### Maximum gap near the Fermi level and distance to the site's neighbours in a set of point defects in crystals that contain phosphorus

The table covers 8 point defects in crystals that contain phosphorus. Its columns give the maximum gap near the Fermi level and distance to the site's neighbours, computed with PBEsol in the unnamed plane-wave code.

```
crystal    crystal structure                                                             defect  max. gap near the Fermi level (eV)  mean distance to neighbours (Å)
GaIn2AsP2                 Cm                                         Hg-doped, cell of 36 atoms                               0.281                            2.541
Ga2AsP                    Cm  Ge-doped, +2% biaxial strain in the (010) plane, cell of 32 atoms                               0.470                            2.466
InP              zinc blende                                         Be-doped, cell of 32 atoms                               0.784                            2.215
ZnSiP2                 I-42d                                         Sb-doped, cell of 32 atoms                               0.825                            2.546
ZnSnP2                 I-42d                                          Y-doped, cell of 32 atoms                               0.880                            2.662
Ga7InP8                I-4m2                                         Se-doped, cell of 32 atoms                               0.895                            2.549
AlP              zinc blende                                         Sb-doped, cell of 54 atoms                               1.266                            2.565
KInP2S7                   C2                                         Si-doped, cell of 33 atoms                               1.885                            2.136
```

Of all the crystals here, Y-doped ZnSnP2 has the largest distance to the site's neighbours: 2.662 Å. At the other end sits Si-doped KInP2S7, with 2.136 Å. Knowing the distance to the site's neighbours of a crystal here does not help to guess its maximum gap near the Fermi level. The mean distance to the site's neighbours is 2.360 Å for the 4 crystals that contain indium, and 2.560 Å for the rest.